For 9 crystals that contain copper we have calculated the band gaps with LDA, using CP2K 2026.2, and the results are collected in the following table. A word on the structures: they were relaxed with HSE06 before the calculations reported here. The mean atomic mass needs no calculation of this kind, since the formula determines it.

```
crystal              mean atomic mass (u)  band gap (eV)
AlInCu2O4 (P2/m)                     41.6            1.0
AlGaCu2O4 (P2/m)                     36.0            1.4
Cu4Se3C4SN4 (R3m)                    39.2            1.7
Cu2SeC2SN2 (Pm)                      36.3            1.8
Cu2HgGeS4 (I-42m)                    66.1            0.0
CuSeCN (R3m)                         42.1            1.6
CuCSN (R3m)                          30.4            2.0
Cu4SeC4S3N4 (R3m)                    33.3            1.9
Al2GaInCu4O8 (C2/m)                  38.8            1.1
```

A higher mean atomic mass mostly goes together with a smaller band gap in this table, although some crystals depart from this. Cu4Se3C4SN4 is an exception: its mean atomic mass is higher than that of AlGaCu2O4 (39.2 u against 36.0 u), yet its band gap is larger, 1.7 eV against 1.4 eV. It is useful to split the table. The 5 crystals that contain carbon average 1.8 eV in band gap, while the others average 0.9 eV.